**Point defects in crystals that contain chlorine: maximum shift of a host atom and maximum atomic spin moment**

We calculated the maximum shift of a host atom and maximum atomic spin moment of 8 point defects in crystals that contain chlorine. The method was PBE+D3(BJ), and the runs were done in GPAW.

```
crystal	crystal structure	defect	max. shift of a host atom (Å)	max. spin moment of an atom (μB)
MgZnCl4	P2/m	Zn vacancy, cell of 23 atoms	0.32	0.164
MnCl2	P4_2/nmc	Mn vacancy, cell of 23 atoms	0.36	4.189
NbS2Cl2	C2/m	Nb vacancy, cell of 29 atoms	0.38	0.157
TiAsCl	P3m1	As vacancy, +1% biaxial strain in the (0001) plane, cell of 26 atoms	0.40	0.469
HfTiCl8	P2	Cl vacancy (site 3 of 4), cell of 29 atoms	0.47	0.693
Al2Se2BrCl	Pmm2	Al vacancy (next to 2 Cl and 4 Se), −1.2% biaxial strain in the (001) plane, cell of 23 atoms	0.72	0.181
NbSbI4Cl4	Imm2	Nb-on-I antisite (1-fold site), cell of 30 atoms	1.84	0.645
BiSCl	Pnma	Bi vacancy, cell of 23 atoms	2.24	0.133
```

Now compare the maximum atomic spin moment with the maximum shift of a host atom. In this table there is no clear relation between them. In the table, the Bi vacancy in BiSCl has the largest maximum shift of a host atom. That value is 2.24 Å. At the other end sits the Zn vacancy in MgZnCl4, with 0.32 Å.